This brief covers 12 films with (110) faces. The surface energy, work function and mean nearest-neighbour distance in the table come from my PBEsol calculations in GPAW.

| crystal | crystal structure | film | surface energy (J/m²) | work function (eV) | mean nearest-neighbour distance (Å) |
|---|---|---|---|---|---|
| Nb6C5(110) | C2/m | 9.0 Å | 3.07 | 3.36 | 2.0782 |
| GaCoAgAu(110) | P4mm | 6.1 Å | 1.27 | 4.73 | 2.5048 |
| ScPdSb(110) | half-Heusler | 11.1 Å | 1.41 | 3.94 | 2.6618 |
| Au(110) | fcc | 8.7 Å | 1.23 | 5.08 | 2.8224 |
| Al(110) | fcc | 8.5 Å | 1.19 | 3.90 | 2.7566 |
| TiCuRu2(110) | P4/mmm | 4.3 Å | 2.05 | 4.19 | 2.5241 |
| NbC(110) | zinc blende | 10.2 Å | 2.22 | 3.90 | 2.0339 |
| AgSnPb(110) | Fmmm | 4.9 Å | 0.56 | 4.15 | 2.8788 |
| TiTaSi4(110) | C2/m | 10.2 Å | 1.92 | 3.71 | 2.4779 |
| TiAl(110) | Pmmm | 7.1 Å | 1.58 | 4.33 | 2.7520 |
| ZrTi2CN2(110) | I4mm | 4.4 Å | 1.71 | 2.76 | 2.0794 |
| HfNiSi(110) | half-Heusler | 10.1 Å | 2.55 | 4.08 | 2.4117 |

I find the largest mean nearest-neighbour distance for AgSnPb(110) (2.8788 Å) and the smallest for NbC(110) (2.0339 Å). The mean nearest-neighbour distance and the surface energy tend to move in opposite directions in this table.

I note an exception in TiCuRu2(110) and ZrTi2CN2(110). The mean nearest-neighbour distance is 2.5241 Å for TiCuRu2(110) and 2.0794 Å for ZrTi2CN2(110), and the surface energy is 2.05 J/m² and 1.71 J/m², so the surface energy of TiCuRu2(110) is higher. Nb6C5(110) and ZrTi2CN2(110) share almost the same mean nearest-neighbour distance, at 2.0782 Å and 2.0794 Å, but their surface energy differs, 3.07 J/m² for Nb6C5(110) and 1.71 J/m² for ZrTi2CN2(110).